# Table of change in volume per atom and distance to the site's neighbours for point defects in crystals that contain arsenic

The table below lists the change in volume per atom and distance to the site's neighbours of 19 point defects in crystals that contain arsenic, as calculated with GFN1-xTB in tblite.

```
crystal      crystal structure                                                             defect  change in volume (%)  mean distance to neighbours (Å)
GaAlAs2                   P3m1                                                           16.7% Ge                 1.897                            2.445
Ga2AsP                      Cm  Ge-doped, +2% biaxial strain in the (010) plane, cell of 32 atoms                 1.119                            2.520
AlGa5As6                  P3m1                                         Zn-doped, cell of 36 atoms                -0.023                            2.557
AlGaInAs3                 P3m1                                         Hg-doped, cell of 24 atoms                 0.936                            2.625
B4AsN3                    P3m1                                                            16.7% C                 6.400                            1.607
Al2InAsP2                 P3m1                                                             25% Se                 4.611                            2.587
GaIn5As3P3                P3m1                                         Sn-doped, cell of 48 atoms                -0.322                            2.541
In5As3P2                  Imm2                                         Hg-doped, cell of 30 atoms                -0.415                            2.623
Ga2InAs2P                 P3m1                                                              25% S                 0.551                            2.589
Al3Ga4As7                  R3m                                         Hg-doped, cell of 42 atoms                 0.948                            2.679
Ga4As3P                  P-43m                                          S-doped, cell of 32 atoms                 1.810                            2.525
AlGa4As5                   R3m                                         Ge-doped, cell of 30 atoms                 0.808                            2.585
Al2GaAs2P                   Cm                                         Se-doped, cell of 36 atoms                 1.848                            2.511
Al3Ga3As4P2                 Cm                                                           11.1% Hg                 1.452                            2.673
Al2Ga3As2P3                 Cm                                                           16.7% Hg                 1.754                            2.671
AlGa2As2P                 Imm2                      25% Pb, −1% biaxial strain in the (010) plane                 4.412                            2.762
Al2Ga2AsP3                Amm2                                                           12.5% Cd                 1.964                            2.667
AlGaAsP                    R3m                                         Ge-doped, cell of 28 atoms                 1.451                            2.581
AlAs                  wurtzite                                                             25% Pb                11.862                            2.816
```

Of the crystals listed, AlAs with 25% Pb has the largest distance to the site's neighbours, 2.816 Å, and B4AsN3 with 16.7% C has the smallest distance to the site's neighbours, 1.607 Å. No clear relation between distance to the site's neighbours and change in volume per atom is apparent in this table.